Using VASP 6.6.1 with PBEsol, we calculated the elastic constant C44 and volume per atom of 9 crystals that contain aluminium. The table summarises these values.

```
crystal              C44 (GPa)  volume per atom (Å³)
LuAl2 (cubic Laves)         62                18.862
Sc3Al3InN7 (I4mm)          175                10.335
AlInCu2Se4 (P-3m1)           1                23.837
TaAlCoPt (P4mm)            140                13.672
AlRu (NiAs type)            69                13.753
Ti2AlRu (P4/mmm)            77                14.791
Al5CuWMo (P4/mmm)          112                14.414
Al2NiCu (P4/mmm)           118                12.266
AlNiAg2 (F-43m)             50                14.451
```

Crystals with a larger volume per atom mostly have a lower elastic constant C44, although this is a tendency rather than a strict rule. An exception appears with LuAl2 and AlNiAg2. The elastic constant C44 of LuAl2 is higher (62 GPa, against 50 GPa for AlNiAg2), even though LuAl2 has the larger volume per atom (18.862 Å³, against 14.451 Å³).

The volume per atom of TaAlCoPt (13.672 Å³) is close to that of AlRu (13.753 Å³). Their elastic constant C44, however, is quite different, 140 GPa for TaAlCoPt and 69 GPa for AlRu. Among these crystals, Sc3Al3InN7 has the highest elastic constant C44, at 175 GPa, and AlInCu2Se4 the lowest elastic constant C44, at 1 GPa.